Density, formation energy and mean nearest-neighbour distance for a set of crystals that contain aluminium

This table summarizes density, formation energy and mean nearest-neighbour distance of 10 crystals that contain aluminium, as computed at the PBEsol level with VASP. Mean atomic mass is derived from composition, not from the calculations.

\begin{tabular}{lrrrr}
\hline
crystal & density (g/cm³) & formation energy (eV/atom) & mean nearest-neighbour distance (Å) & mean atomic mass (u) \\
\hline
ZnAlPt (half-Heusler) & 9.4 & -0.593 & 2.547 & 95.81 \\
Al8Co3Cu3Rh2 (Pmm2) & 6.6 & -0.592 & 2.492 & 49.32 \\
AlGa6InN8 (P-42m) & 6.0 & -0.634 & 1.944 & 42.01 \\
La2LuAlO6 (Pm) & 5.9 & -3.413 & 2.019 & 57.58 \\
AlIn7Sb5P3 (P3m1) & 5.3 & -0.076 & 2.645 & 95.78 \\
Al4GaSb5 (R3m) & 4.5 & -0.111 & 2.664 & 78.65 \\
LiAl2Cu2 (P4/nmm) & 4.0 & 0.006 & 2.509 & 37.60 \\
Al2Ga6AsP7 (P3m1) & 3.9 & -0.418 & 2.365 & 47.75 \\
BaScAlB2O7 (R3) & 3.0 & -2.962 & 1.581 & 28.57 \\
AlH3 (Pnnm) & 1.3 & -0.016 & 1.712 & 7.50 \\
\hline
\end{tabular}

A higher density mostly goes with a higher mean atomic mass, though not in every case. An exception is Al8Co3Cu3Rh2, whose density of 6.6 g/cm³ exceeds that of AlIn7Sb5P3 (5.3 g/cm³), yet whose mean atomic mass (49.32 u) is lower than that of AlIn7Sb5P3 (95.78 u).

The lower density of AlIn7Sb5P3 compared with Al8Co3Cu3Rh2, despite heavier atoms, follows from the room its atoms occupy: the volume per atom is 30.28 Å³ against 12.35 Å³. Density is mean atomic mass divided by volume per atom. We find the lowest density for AlH3, 1.3 g/cm³, and the highest for ZnAlPt, 9.4 g/cm³. Whether each of these crystals can be synthesised is not settled by such calculations. Some of them exist only on paper.